For 8 crystals of the CsCl type we computed the lattice parameter a and density of states near the Fermi level with TPSS in VASP 6.6.1, and the results are collected in the table. The mean atomic mass is included for reference and is simply worked out from the formula of each crystal.

```
crystal,mean atomic mass (u),a (Å),DOS within 0.2 eV of the Fermi level (states/eV per atom)
YCu,76.23,3.4483,0.6
WMo,139.90,3.1531,0.5
AuPd,151.69,3.1877,0.8
TiFe,51.86,2.9297,0.3
YRh,95.91,3.4104,0.5
AlRh,64.95,2.9878,0.3
YMg,56.61,3.7878,1.3
YIr,140.56,3.4119,0.5
```

Most crystals with a larger lattice parameter a also show a higher density of states near the Fermi level, but this holds as a tendency rather than a rule. Compare YIr with AuPd. Although YIr has a larger lattice parameter a (3.4119 Å versus 3.1877 Å), its density of states near the Fermi level is lower (0.5 states/eV per atom versus 0.8 states/eV per atom). The lattice parameter a spans the range from 2.9297 Å for TiFe to 3.7878 Å for YMg.